Crystals that contain niobium: minimum optical phonon frequency and formation energy

The table lists the minimum optical phonon frequency and formation energy of 18 crystals that contain niobium, calculated with SevenNet-l3i5 in SevenNet.

```
crystal      structure  min. optical phonon at Γ (cm⁻¹)  formation energy (eV/atom)
K3Ta2NbO9       P4/mmm                          -169.96                     -2.5908
YNbO4           P2_1/c                          -159.87                     -2.9984
NbCrWN3            R32                          -118.75                     -0.4547
Ti3NbSi4          Pmmm                           -44.57                     -0.4846
TaNbC2            Pmmn                            66.71                     -0.5827
Ba2SrNb3O9       P-3m1                            67.30                     -2.7620
TiNbO4          Pmn2_1                            70.09                     -2.7139
Nb3AlPtW3           R3                            70.95                     -0.2238
Ta6Nb             C2/m                            71.02                     -0.0032
HfNb2N3           C2/m                            76.51                     -1.2299
Nb2O5             C2/m                            88.93                     -2.4560
Hf2Nb2Si3Ge         Pm                            91.84                     -0.6644
HfNbO4           I-4m2                           101.02                     -2.9299
NbMn2Al        Heusler                           103.89                     -0.2945
TiNbVSi6            P2                           108.10                     -0.5218
Y2TaNbO8            C2                           111.19                     -3.1711
Ta2NbN3            P-6                           117.06                     -1.1558
NbSi2           I4/mmm                           297.13                     -0.4775
```

The minimum optical phonon frequency ranges from -169.96 cm⁻¹ for K3Ta2NbO9 to 297.13 cm⁻¹ for NbSi2. In this table, minimum optical phonon frequency and formation energy show no clear relation. A near-equal minimum optical phonon frequency (70.09 cm⁻¹ against 70.95 cm⁻¹) does not give TiNbO4 and Nb3AlPtW3 a similar formation energy. It is -2.7139 eV/atom for TiNbO4 and -0.2238 eV/atom for Nb3AlPtW3. Negative entries in the table denote imaginary phonon frequencies, and any such frequency shows that the structure is unstable in this form.